The table lists Poisson's ratio, bulk modulus and lattice parameter c for 6 crystals of space group P-4, calculated with MACE-MPA-0 in MACE.

| crystal | Poisson's ratio | bulk modulus (GPa) | c (Å) |
|---|---|---|---|
| Al3Ga3In2N8 | 0.270 | 171.2 | 9.213 |
| AlGa3In4N8 | 0.294 | 132.7 | 9.501 |
| Ga3In5N8 | 0.300 | 127.7 | 9.647 |
| MgCdSi2As2P2 | 0.337 | 73.1 | 10.627 |
| MgGeAsP | 0.347 | 62.6 | 10.887 |
| Na6SbPS8 | 0.399 | 22.1 | 7.246 |

Na6SbPS8 has the highest Poisson's ratio, at 0.399. Al3Ga3In2N8 has the lowest, at 0.270. The sequence obtained by sorting on Poisson's ratio is the sequence obtained by sorting on bulk modulus, reversed.